For 10 crystals of three elements, the table gives density and density of states near the Fermi level as calculated with r2SCAN+D3(BJ)-ATM in the unnamed code.

```
crystal,structure,density (g/cm³),DOS within 0.2 eV of the Fermi level (states/eV per atom)
MgNbPt2,P4/mmm,13.424,0.37
TiIrO4,Cmmm,7.975,0.37
TaSiC2,P3m1,7.944,0.25
Ti3NbGe2,I4mm,6.577,0.73
ReMoS4,Pm,6.321,0.50
La6MgAl,P4/mmm,5.792,1.23
Ti2SeS,P-6m2,5.457,0.58
TaSnS4,P2/m,5.342,0.40
Ga2SbP,R3m,5.028,0.01
In2SeS2,P-3m1,4.535,0.15
```

In this table the density of states near the Fermi level and the density show no clear relation. A mean density of 5.414 g/cm³ belongs to the 4 crystals that contain sulfur. For the remaining crystals it is 7.790 g/cm³. MgNbPt2 shows the highest density here (13.424 g/cm³), In2SeS2 the lowest (4.535 g/cm³).